For 8 point defects in crystals that contain molybdenum, the maximum shift of a host atom and outward shift of the neighbours were calculated with PET-OMat-S using UPET, and the results are given below.

```
crystal      crystal structure                                                                  defect  max. shift of a host atom (Å)  mean outward shift of neighbours (Å)
Mn2MoSi                Heusler                                     Mn-on-Si antisite, cell of 32 atoms                          0.014                                   0.0
WMo7                     Im-3m                             Mo vacancy (next to 8 Mo), cell of 31 atoms                          0.023                                   0.0
W3Mo                      P2/m                                            Mo vacancy, cell of 31 atoms                          0.027                                   0.0
CrMoCN                    Pmm2                                     Mo-on-Cr antisite, cell of 32 atoms                          0.042                                   0.0
Ag3Ir3W4Mo2                 Pm  Ag-on-Ir antisite (next to 2 Ag, 2 Ir, 4 Mo and 4 W), cell of 24 atoms                          0.059                                   0.0
TiMoC2                    R-3m                                            Ti vacancy, cell of 27 atoms                          0.117                                   0.0
Sr4AlMoO8                 Cmmm                              Sr vacancy (site 1 of 2), cell of 27 atoms                          0.210                                   0.1
NiMoP2                P6_3/mmc                                      Mo-on-P antisite, cell of 32 atoms                          0.274                                   0.2
```

A larger outward shift of the neighbours generally went together with a larger maximum shift of a host atom. Of all entries, the maximum shift of a host atom of the Mo-on-P antisite in NiMoP2 was largest (0.274 Å), and that of the Mn-on-Si antisite in Mn2MoSi was smallest (0.014 Å).